# Computed lattice parameter a and density for crystals with the cubic perovskite structure that contain fluorine

Take 9 crystals with the cubic perovskite structure that contain fluorine. Their lattice parameter a and density, as listed below, were obtained from PET-OMat-S calculations in UPET. Keep in mind that the mean atomic mass is not computed. It is fixed by the formula.

```
crystal  a (Å)  mean atomic mass (u)  density (g/cm³)
CsCdF3   4.561                  60.5              5.3
CsSrF3   4.831                  55.5              4.1
RbCdF3   4.502                  51.0              4.6
CsMnF3   4.397                  49.0              4.8
CsCaF3   4.582                  46.0              4.0
CsMgF3   4.254                  42.8              4.6
KZnF3    4.130                  32.3              3.8
KMnF3    4.263                  30.2              3.2
NaCaF3   4.435                  24.0              2.3
```

Now compare the mean atomic mass with the density. Crystals whose mean atomic mass is higher mostly have a higher density too. This is a tendency, not a strict rule. Compare CsSrF3 with CsMnF3. The mean atomic mass is 55.5 u for CsSrF3 and 49.0 u for CsMnF3. The density is 4.1 g/cm³ for CsSrF3 and 4.8 g/cm³ for CsMnF3. So here the trend breaks, since the density of CsSrF3 is lower. CsSrF3 has the heavier atoms, yet it is less dense than CsMnF3. The reason is that its atoms take up more room. Its volume per atom is 22.5 Å³, against 17.0 Å³ for CsMnF3. Density is mean atomic mass over volume per atom. So the extra volume outweighs the extra mass. Take this series: CsMgF3 4.6 g/cm³, CsCaF3 4.0 g/cm³, CsSrF3 4.1 g/cm³. One element steps down its group. The density goes up at some steps and down at others. Group the crystals. The 5 that contain caesium have a mean density of 4.6 g/cm³. The remaining ones have a mean of 3.5 g/cm³.